For 9 crystals that contain vanadium, the mean nearest-neighbour distance and elastic constant C13 were calculated with PBEsol, using the unnamed code. The results are given in the following table.

| crystal | mean nearest-neighbour distance (Å) | C13 (GPa) |
|---|---|---|
| ZrV2C3 (I4/mmm) | 2.05 | 116 |
| HfNbV2N4 (P-6m2) | 2.10 | 172 |
| ZrVB2 (P4/mmm) | 2.28 | 67 |
| HfTaV2Ge2 (P4mm) | 2.59 | 109 |
| VWN2 (P-6m2) | 2.10 | 189 |
| TiTaVC3 (I4mm) | 2.09 | 125 |
| V3Ni2 (I4/mmm) | 2.49 | 149 |
| Mg4VO5 (I4/m) | 2.10 | 84 |
| VMo7 (P4/mmm) | 2.69 | 169 |

The largest mean nearest-neighbour distance in the table is that of VMo7, at 2.69 Å, and the smallest is that of ZrV2C3, at 2.05 Å. The values of the mean nearest-neighbour distance and of the elastic constant C13 appear unrelated in this table. With a mean nearest-neighbour distance of 2.10 Å, VWN2 is close to TiTaVC3 (2.09 Å). The elastic constant C13 of the two is nonetheless quite different, 189 GPa for VWN2 and 125 GPa for TiTaVC3.